## Calculated values of minimum optical phonon frequency and transverse speed of sound across crystals that contain tin

Using r2SCAN as implemented in the unnamed plane-wave code, we computed the minimum optical phonon frequency and transverse speed of sound of 9 crystals that contain tin. The table below summarizes these values.

```
crystal      structure  min. optical phonon at Γ (cm⁻¹)  transverse speed of sound (km/s)
Sn2CO6              C2                               81                             1.814
ScAuSn    half-Heusler                              150                             2.394
GeSnO4          P2_1/c                              138                             4.264
AuSn         NiAs type                               49                             1.417
NiAgSn2          P-3m1                               96                             2.094
LiCo2Sn        Heusler                              208                             3.143
SnS2             Fd-3m                               64                             2.639
SnO2              Pbcn                              144                             3.607
Rb2SnCl6         Fm-3m                               29                             1.571
```

Among these crystals, LiCo2Sn has the highest minimum optical phonon frequency at 208 cm⁻¹, while Rb2SnCl6 has the lowest at 29 cm⁻¹. There is a broad tendency for the minimum optical phonon frequency to be higher in crystals whose transverse speed of sound is higher. An exception is GeSnO4: its transverse speed of sound is higher than that of ScAuSn (4.264 km/s against 2.394 km/s), yet its minimum optical phonon frequency is lower (138 cm⁻¹ against 150 cm⁻¹).